The table below lists the Poisson's ratio and shear modulus of 7 crystals of space group P-43m, as calculated with PET-OMat-S in UPET 0.3.1.

```
crystal      Poisson's ratio  shear modulus (GPa)
Al4As3P                 0.26                 41.2
Ti4Ni3PtSi4             0.26                 87.7
YSc3Pt4Bi4              0.28                 44.8
Zn3CdS4                 0.30                 29.1
Si7C                    0.24                 65.3
Mn4Fe7RhSi4             0.31                115.9
GaIn3Sb4                0.29                 18.4
```

The shear modulus and the Poisson's ratio of these crystals do not appear to be related in any clear way. The highest Poisson's ratio in the table belongs to Mn4Fe7RhSi4 (0.31). The lowest belongs to Si7C (0.24).